This table holds the mean nearest-neighbour distance, band gap and density of 12 crystals of space group Cm. The numbers come from LDA calculations run in CP2K. Note the difference: the mean atomic mass is not computed. It is fixed by the formula.

| crystal | mean nearest-neighbour distance (Å) | mean atomic mass (u) | band gap (eV) | density (g/cm³) |
|---|---|---|---|---|
| Ge5C7 | 1.75 | 37.27 | 0.000 | 5.814 |
| Al4Ga4P7N | 2.24 | 38.60 | 0.236 | 3.449 |
| LaYSc2O6 | 2.08 | 41.37 | 3.151 | 5.413 |
| Mg4Se3S | 2.50 | 45.77 | 2.449 | 3.040 |
| MnZnS2 | 2.28 | 46.11 | 0.992 | 4.053 |
| YScIn2N4 | 2.27 | 52.44 | 1.280 | 7.019 |
| TiSn2Se2S4 | 2.49 | 63.50 | 0.000 | 4.905 |
| Ni2AsPSe6 | 2.32 | 69.71 | 0.000 | 5.839 |
| Co3SiSn3 | 2.37 | 80.14 | 0.000 | 8.325 |
| GaSbAs2 | 2.49 | 85.33 | 0.000 | 5.697 |
| Cd3Hg3SeS5 | 2.53 | 98.19 | 0.000 | 6.489 |
| ZnHg3Te2Se2 | 2.59 | 135.04 | 0.000 | 7.680 |

- The mean nearest-neighbour distance is largest for ZnHg3Te2Se2 (2.59 Å) and smallest for Ge5C7 (1.75 Å).
- Crystals with a higher mean atomic mass tend to have a larger mean nearest-neighbour distance as well.
- The trend is not strict. For Ni2AsPSe6 the mean atomic mass is 69.71 u, for Mg4Se3S it is 45.77 u. So Ni2AsPSe6 has the higher mean atomic mass. But the mean nearest-neighbour distance of Ni2AsPSe6 (2.32 Å) is smaller than that of Mg4Se3S (2.50 Å).